### The density, elastic constant C44 and elastic constant C11 of crystals that contain selenium compared

Consider the 13 crystals that contain selenium in the table below, whose density, elastic constant C44 and elastic constant C11 have been obtained from Stillinger-Weber calculations run in LAMMPS 22 Jul 2025.

| crystal | structure | density (g/cm³) | C44 (GPa) | C11 (GPa) |
|---|---|---|---|---|
| Hg5TeSe4 | I-4m2 | 8.226 | 21.39 | 72.1 |
| Hg4Se3S | P-4m2 | 8.130 | 24.15 | 84.5 |
| Hg4TeSeS2 | P-4m2 | 8.016 | 23.80 | 76.2 |
| Hg7Se3S4 | R3m | 7.963 | 19.50 | 91.5 |
| ZnHg4Se5 | R3m | 7.787 | 16.51 | 87.4 |
| Cd2HgSe2S | P3m1 | 6.342 | 25.77 | 97.2 |
| Cd4Hg2SeS5 | P3m1 | 5.941 | 30.10 | 109.8 |
| Cd6Se5S | R3 | 5.605 | 30.34 | 100.3 |
| Cd6Te2SeS3 | P3m1 | 5.440 | 27.67 | 87.7 |
| Zn3CdTe2SeS | P3m1 | 5.409 | 27.15 | 124.2 |
| Cd2SeS | P3m1 | 5.316 | 33.31 | 107.1 |
| Zn6Te2Se3S | P3m1 | 5.216 | 27.64 | 152.2 |
| Zn3Cd5SeS7 | P3m1 | 4.763 | 33.77 | 128.2 |

The elastic constant C11 ranges from 72.1 GPa for Hg5TeSe4 up to 152.2 GPa for Zn6Te2Se3S. The elastic constant C11 and the density tend to move in opposite directions: where the elastic constant C11 is higher, the density is usually lower. One exception is Cd2HgSe2S compared with Cd6Te2SeS3. Its elastic constant C11 of 97.2 GPa exceeds the 87.7 GPa of Cd6Te2SeS3, while its density of 6.342 g/cm³ is higher than the 5.440 g/cm³ of Cd6Te2SeS3. A similar elastic constant C11 does not guarantee a similar density. For ZnHg4Se5 and Cd6Te2SeS3 the elastic constant C11 is 87.4 GPa and 87.7 GPa, but the density is 7.787 g/cm³ and 5.440 g/cm³. The 4 crystals that contain zinc have a mean elastic constant C11 of 123.0 GPa, while the others average 91.8 GPa.